### Gallium-doped crystals: calculated substitution energy and change in volume per atom

Calculated values of substitution energy and change in volume per atom are given below for 7 gallium-doped crystals. All were obtained with r2SCAN in the unnamed code.

```json
[
  {"crystal": "BiFeO3", "crystal structure": "R3c", "defect": "Ga-doped, cell of 40 atoms", "substitution energy (eV)": -0.729, "change in volume (%)": -0.155},
  {"crystal": "CoNi3Si4", "crystal structure": "R3", "defect": "Ga-doped, cell of 32 atoms", "substitution energy (eV)": -0.228, "change in volume (%)": 0.625},
  {"crystal": "BaNiO2", "crystal structure": "Cmcm", "defect": "Ga-doped, cell of 32 atoms", "substitution energy (eV)": 0.011, "change in volume (%)": 0.731},
  {"crystal": "Si7Ge", "crystal structure": "Pm", "defect": "Ga-doped, cell of 32 atoms", "substitution energy (eV)": 0.472, "change in volume (%)": 0.322},
  {"crystal": "ThIr", "crystal structure": "Cmcm", "defect": "Ga-doped, cell of 24 atoms", "substitution energy (eV)": 1.110, "change in volume (%)": 1.137},
  {"crystal": "CoSi2", "crystal structure": "fluorite", "defect": "Ga-doped, cell of 24 atoms", "substitution energy (eV)": 2.277, "change in volume (%)": 3.260},
  {"crystal": "LiH", "crystal structure": "rock salt", "defect": "Ga-doped, cell of 54 atoms", "substitution energy (eV)": 3.540, "change in volume (%)": 4.414}
]
```

On the whole, the substitution energy is higher where the change in volume per atom is larger, although the tendency is not strict. One departure from this is found for Ga-doped CoNi3Si4 compared with Ga-doped Si7Ge. The change in volume per atom is larger for Ga-doped CoNi3Si4 (0.625 % against 0.322 %), but the substitution energy is lower (-0.228 eV against 0.472 eV). Of the crystals listed, Ga-doped LiH has the largest change in volume per atom, at 4.414 %, and Ga-doped BiFeO3 the smallest, at -0.155 %.

Only neutral defects are considered. Atoms are taken to be exchanged with the pure elements.